**Computed density of states near the Fermi level and work function of films that contain aluminium**

For 8 films that contain aluminium, I calculated the density of states near the Fermi level and work function with RPBE in GPAW 26.7.0, and the results are in the table below. Relaxation of the structures was done earlier, with PBE.

```
crystal         crystal structure                    film  DOS within 0.2 eV of the Fermi level (states/eV per atom)  work function (eV)
Al2WMoSi2(100)                  –  8 Å, Al at the surface                                                       0.77                 3.2
Al3CuPt(11-20)               P3m1                   8.5 Å                                                       0.29                 4.5
AlGaCoRu(110)                P4mm                   8.4 Å                                                       1.01                 4.6
Al2AsP(11-20)                R-3m                  12.7 Å                                                       0.33                 4.5
HfAl(11-20)               WC type                  10.7 Å                                                       0.63                 3.2
Al9Ir2(001)                P2_1/c                   4.4 Å                                                       0.50                 4.3
AlCo(110)               CsCl type                  16.2 Å                                                       0.48                 4.8
Nb4AlTe8(001)               F-43m                  16.9 Å                                                       0.53                 4.7
```

The highest density of states near the Fermi level belongs to AlGaCoRu(110) (1.01 states/eV per atom), while Al3CuPt(11-20) has the lowest (0.29 states/eV per atom). Between the work function and the density of states near the Fermi level there is no clear connection in these results.